### Crystals that contain oxygen: calculated band gap and shear modulus

For this numerical experiment the band gap and shear modulus of 15 crystals that contain oxygen were calculated with PBEsol, using VASP 6.6.1, and the results are collected in the following table.

\begin{tabular}{lrr}
\hline
crystal & band gap (eV) & shear modulus (GPa) \\
\hline
CaZnO2 (P4/mmm) & 0.758 & 79.39 \\
NaHO (Cmcm) & 2.985 & 12.51 \\
Sr2AlBiO6 (P4/mmm) & 0.000 & 92.38 \\
CuO (zinc blende) & 0.000 & 18.93 \\
MgHf2O5 (Cmcm) & 4.841 & 66.55 \\
Sn2SO3 (R-3m) & 1.836 & 45.79 \\
ZnSiO3 (Pnma) & 3.726 & 147.04 \\
Sc3AlO (Pm-3m) & 0.000 & 71.09 \\
SiGe2SnO8 (C2/m) & 1.829 & 132.03 \\
NbCuO3 (C2/m) & 1.110 & 22.14 \\
WSO2 (P4/mmm) & 0.000 & 92.64 \\
Ca4P2O (I4/mmm) & 1.139 & 46.68 \\
MnO (rock salt) & 0.000 & 34.03 \\
Cd2GeSnO6 (R3) & 0.827 & 79.73 \\
HfGeO3 (cubic perovskite) & 1.461 & 80.02 \\
\hline
\end{tabular}

Within the table, ZnSiO3 has the highest shear modulus, at 147.04 GPa, while NaHO has the lowest, at 12.51 GPa. Across this table, the band gap and the shear modulus show no clear relation to each other.

A close match in band gap between Sn2SO3 and SiGe2SnO8, 1.836 eV compared with 1.829 eV, does not carry over to the shear modulus, which is 45.79 GPa for the former and 132.03 GPa for the latter. For the 3 crystals that contain germanium, the mean shear modulus is 97.26 GPa, and for all other crystals in the table it is 60.76 GPa. Measured band gaps are usually larger than those calculated with PBEsol.